The table below lists the band gap, ionisation energy and electron affinity of 6 films that contain zinc, all calculated with r2SCAN+D4 in VASP 6.6.1. Structural relaxation was carried out separately, with PBEsol, ahead of these calculations.

| crystal | crystal structure | film | band gap (eV) | ionisation energy (eV) | electron affinity (eV) |
|---|---|---|---|---|---|
| MgZnTe2(11-20) | R3m | 8.8 Å | 2.7 | 5.80 | 3.128 |
| MgZn2S3(100) | I-4m2 | 7.7 Å | 3.3 | 6.50 | 3.230 |
| SrZn2Sb2(10-11) | P-3m1 | 6.9 Å | 0.8 | 4.45 | 3.664 |
| Mg2ZnO3(10-10) | P-3m1 | 10.4 Å | 0.4 | 4.02 | 3.672 |
| BaZn2As2(101) | – | 8 Å, As at the surface | 1.0 | 4.66 | 3.683 |
| Zn3Hg2SeS4(010) | Imm2 | 5.9 Å | 1.4 | 5.52 | 4.107 |

Looking at the ionisation energy, the largest value belongs to MgZn2S3(100) (6.50 eV) and the smallest to Mg2ZnO3(10-10) (4.02 eV). Here the order by band gap matches the order by ionisation energy entry for entry.